**Band gap and density computed for crystals that contain selenium**

For 8 crystals that contain selenium, band gap and density were calculated with LDA using VASP 6.6.1. The results are given below.

| crystal | band gap (eV) | density (g/cm³) |
|---|---|---|
| WMoSe3S (P3m1) | 0.683 | 8.030 |
| NiSe (NiAs type) | 0.000 | 7.952 |
| Cd3TeSeS (Imm2) | 0.394 | 5.686 |
| BeSe (NiAs type) | 0.486 | 5.148 |
| AlCuSe2 (I-42d) | 1.022 | 4.958 |
| CsRb3WSeO6 (P3) | 2.340 | 4.698 |
| Mg2Zn3SeS4 (I-4m2) | 2.338 | 3.662 |
| K2Se (P6_3/mmc) | 1.724 | 3.031 |

The largest band gap in the table belongs to CsRb3WSeO6 (2.340 eV), the smallest to NiSe (0.000 eV). Crystals with a larger band gap mostly have a lower density. The tendency does not hold for WMoSe3S compared with Cd3TeSeS. Although the band gap of WMoSe3S is larger (0.683 eV against 0.394 eV), its density, 8.030 g/cm³, is higher than the 5.686 g/cm³ of Cd3TeSeS.